Crystals that contain chromium: effective electron mass, maximum atomic spin moment and formation energy

This page collects calculated effective electron mass, maximum atomic spin moment and formation energy for 7 crystals that contain chromium. The calculations were carried out in VASP at the rev-vdW-DF2 level.

| crystal | structure | electron mass (mₑ) | max. spin moment of an atom (μB) | formation energy (eV/atom) |
|---|---|---|---|---|
| Cr3AlCl4O4 | Amm2 | 1.58 | 2.8 | −1.93 |
| CrCoBr3Cl3 | R3 | 3.50 | 2.8 | −0.93 |
| CrPS4 | C2/m | 1.08 | 2.8 | −0.53 |
| CrAgP2Se6 | C2 | 0.83 | 2.8 | −0.20 |
| Cr2Cl3F3 | R3 | 4.29 | 2.8 | −1.90 |
| CrPCl | P3m1 | 1.10 | 2.3 | −0.39 |
| CrClO | Pmmn | 1.28 | 2.8 | −1.72 |

The largest effective electron mass in the table is found for Cr2Cl3F3 (4.29 mₑ), the smallest for CrAgP2Se6 (0.83 mₑ). When the crystals are compared by effective electron mass, those with the larger values are mostly found to have a lower formation energy. This does not hold for every pair. CrCoBr3Cl3 has a larger effective electron mass than Cr3AlCl4O4 (3.50 mₑ against 1.58 mₑ), but a higher formation energy (−0.93 eV/atom against −1.93 eV/atom). A mean effective electron mass of 1.00 mₑ is found for the 3 crystals that contain phosphorus, compared with 2.66 mₑ for the rest.